**The effective electron mass, formation energy, effective hole mass and longitudinal speed of sound of crystals that contain sulfur**

The table lists the calculated effective electron mass, formation energy, effective hole mass and longitudinal speed of sound of 9 crystals that contain sulfur, obtained at the PBE+D3(BJ) level with VASP.

```
crystal,structure,electron mass (mₑ),formation energy (eV/atom),hole mass (mₑ),longitudinal speed of sound (km/s)
Hg3SeS2,C2,0.73,-0.19,1.710,2.28
GeS2,I-42d,0.72,-0.42,0.571,3.79
BeSnS2,Cm,0.48,-0.59,0.467,3.65
Ga4Te2SeS,Cm,0.31,-0.45,0.226,3.22
Ga4Te2SeS,Pm,0.29,-0.45,0.234,3.21
In4SeS3,P1,0.26,-0.56,0.302,3.35
MgHgS2,P3m1,0.12,-0.83,0.345,3.96
AgAuS,Cmcm,0.11,0.03,0.129,2.56
ZnHgS2,P3m1,0.07,-0.49,0.200,3.87
```

At one end of the range was MgHgS2, with a longitudinal speed of sound of 3.96 km/s. At the other was Hg3SeS2, with 2.28 km/s. Broadly, the crystals with the higher formation energies were those with the lower longitudinal speeds of sound.

One exception was GeS2 compared with In4SeS3. Its formation energy was higher, at -0.42 eV/atom versus -0.56 eV/atom, but its longitudinal speed of sound, at 3.79 km/s, was higher than the 3.35 km/s of In4SeS3. The 4 crystals that contain selenium had a mean longitudinal speed of sound of 3.02 km/s, the rest one of 3.57 km/s.